**Crystals of space group Pm: shear modulus, Debye temperature and volume per atom**

In this exercise we look at 10 crystals of space group Pm. Their shear modulus, Debye temperature and volume per atom were calculated with PET-OMAD-S, using UPET, and are listed in the table.

| crystal | shear modulus (GPa) | elastic Debye temperature (K) | volume per atom (Å³) |
|---|---|---|---|
| Hf6CN3 | 109.6 | 392 | 13.8 |
| AlGaInB5N8 | 106.7 | 780 | 8.2 |
| Ti3VSi2Ge2 | 82.0 | 517 | 14.6 |
| AlIn7N8 | 55.0 | 392 | 14.8 |
| Ga7BP8 | 53.1 | 446 | 18.8 |
| YAlIn2N4 | 48.6 | 399 | 14.6 |
| HfPt3Si4 | 46.7 | 269 | 15.7 |
| AlGa3Sb3P | 28.5 | 266 | 26.4 |
| KLaAl2As2 | 13.1 | 206 | 30.5 |
| In3Ag3SnSb | 11.7 | 142 | 22.8 |

Looking at the volume per atom column, the largest value belongs to KLaAl2As2 (30.5 Å³) and the smallest to AlGaInB5N8 (8.2 Å³). On the whole, the shear modulus is lower where the volume per atom is larger. AlIn7N8 goes against this tendency. Its volume per atom is larger than that of YAlIn2N4 (14.8 Å³ against 14.6 Å³), yet its shear modulus, 55.0 GPa, is higher than the 48.6 GPa of YAlIn2N4. Averaged over the 4 crystals that contain nitrogen, the volume per atom is 12.8 Å³, compared with 21.5 Å³ for the rest.